What follows is a table of 9 point defects in crystals that contain oxygen together with their maximum atomic spin moment and gap between filled and empty levels. The values are not measured but calculated, using TASK as implemented in GPAW 26.7.0. It should be said that the structures were not relaxed in these calculations but had been relaxed beforehand with r2SCAN.

| crystal | crystal structure | defect | max. spin moment of an atom (μB) | gap between filled and empty levels (eV) |
|---|---|---|---|---|
| Ca2Ga2O5 | Ima2 | 25% Cd | 0.12 | 0.00 |
| La2O3 | P-3m1 | Pb-doped, cell of 45 atoms | 0.20 | 0.64 |
| YAlO3 | R32 | 16.7% N | 0.30 | 1.11 |
| ZnIn4CdO8 | F-43m | 12.5% N | 0.30 | 0.00 |
| HfGe3O8 | Cmmm | 12.5% N | 0.39 | 2.52 |
| MgZn2O3 | P3m1 | 16.7% N | 0.39 | 0.00 |
| SiO2 | P4_2/mnm | P-doped, cell of 24 atoms | 0.43 | 0.35 |
| CoCO3 | R-3c | 25% B | 2.93 | 0.00 |
| Mn3O4 | I4_1/amd | 16.7% Zn | 4.43 | 0.48 |

No clear connection between the gap between filled and empty levels and the maximum atomic spin moment can be made out in this table.